## Calculated density and volume per atom of crystals of four elements

Below are calculated values of the density and volume per atom for 17 crystals of four elements. The method is r2SCAN+rVV10, and the program is VASP. The mean atomic mass is not a result of the calculations. It follows from the formula.

| crystal | density (g/cm³) | volume per atom (Å³) | mean atomic mass (u) |
|---|---|---|---|
| YAlGa2N4 (P2/m) | 6.1 | 10.5 | 38.92 |
| ZnWPb2O6 (Fm-3m) | 10.0 | 12.6 | 75.96 |
| CoNi4Pt3Si8 (Cm) | 8.8 | 13.0 | 68.98 |
| AlB5SbN5 (Cm) | 2.8 | 13.5 | 22.74 |
| TaCoRhRu (Pmmm) | 13.6 | 13.6 | 110.97 |
| ZrSi3Ge2C2 (P3m1) | 4.8 | 15.1 | 43.10 |
| GeSnBr2O2 (P4mm) | 5.9 | 18.1 | 63.86 |
| InBAsN (Amm2) | 4.6 | 19.4 | 53.64 |
| TaMoSeS3 (P3m1) | 6.4 | 19.5 | 75.34 |
| Ca3Ag3AsP2 (P-62m) | 5.3 | 20.2 | 64.52 |
| Li2BiSbS4 (Pmma) | 4.8 | 20.5 | 59.11 |
| HfMoTe2S2 (P-6m2) | 7.3 | 22.4 | 98.96 |
| Ge4TeSe2S (Pm) | 5.2 | 24.3 | 76.02 |
| AlGaSbP (Pmm2) | 4.3 | 24.3 | 62.36 |
| TiSn3Se7S (Pm) | 5.5 | 25.1 | 82.40 |
| MgCdSeS (Pmm2) | 4.0 | 25.4 | 61.94 |
| Pb8Te3Se4S (Pm) | 8.0 | 30.9 | 149.27 |

The density of TaCoRhRu is 13.6 g/cm³, the highest in the table. The density of AlB5SbN5 is 2.8 g/cm³, the lowest. Crystals with a higher mean atomic mass mostly have a higher density as well. There are exceptions.

AlGaSbP does not fit the pattern when set beside YAlGa2N4. Its mean atomic mass is higher (62.36 u against 38.92 u). Its density is lower (4.3 g/cm³ against 6.1 g/cm³). The lower density of AlGaSbP comes from the room its atoms take up. The volume per atom is 24.3 Å³, against 10.5 Å³ for YAlGa2N4. The heavier atoms of AlGaSbP do not offset this.